This table gives the distance to the site's neighbours and change in volume per atom of 8 point defects in crystals that contain molybdenum. Every value was computed with rev-vdW-DF2 using Quantum ESPRESSO.

```
crystal      crystal structure                      defect  mean distance to neighbours (Å)  change in volume (%)
TiMo3Te5Se3               P3m1  Bi-doped, cell of 36 atoms                            2.901                  1.24
WMoTe2Se2                P-6m2                      25% Sb                            2.852                 −1.15
Mo4Te3SeS4                P3m1  Sb-doped, cell of 36 atoms                            2.768                 −0.63
Mo4Te7S                   P3m1                    14.3% Cl                            2.613                 −2.97
NbMoSe4                  P-6m2  Ta-doped, cell of 24 atoms                            2.583                  0.15
WMoSe4                   P-6m2  Ta-doped, cell of 24 atoms                            2.566                  0.31
MoTeS                     P3m1                     8.33% V                            2.529                 −0.09
Ta3MoSe8                    Cm                     12.5% P                            2.453                 −1.02
```

In this set, knowing the change in volume per atom of a crystal says little about its distance to the site's neighbours.